Crystals of three elements compared by formation energy and volume per atom

We calculated the formation energy and volume per atom of 13 crystals of three elements with PET-MAD-S 1.6 in UPET 0.3.1, and the results are listed below.

```
crystal,structure,formation energy (eV/atom),volume per atom (Å³)
NbV2N3,P-6m2,-1.33,9.331
GaInN2,Ima2,-0.33,13.412
Cd2SeS,Cm,-0.80,27.029
Cd5SeS4,R3m,-0.81,26.018
Tl2CS,R-3m,0.84,19.280
Y2ScNb,Pmm2,0.25,25.978
Si4Ge3Sn,R3m,0.07,22.803
Ca2AsF,P-3m1,-2.04,23.816
LiHgC12,P6/mmm,-0.08,12.287
ZnSnTe2,P-4m2,-0.21,36.216
Cs2PtC2,P-3m1,-0.20,28.971
In2CuAu,P-3m1,-0.14,20.489
TaWMo,Cmmm,-0.06,16.453
```

Sorting by formation energy leaves the volume per atom scattered without a clear pattern.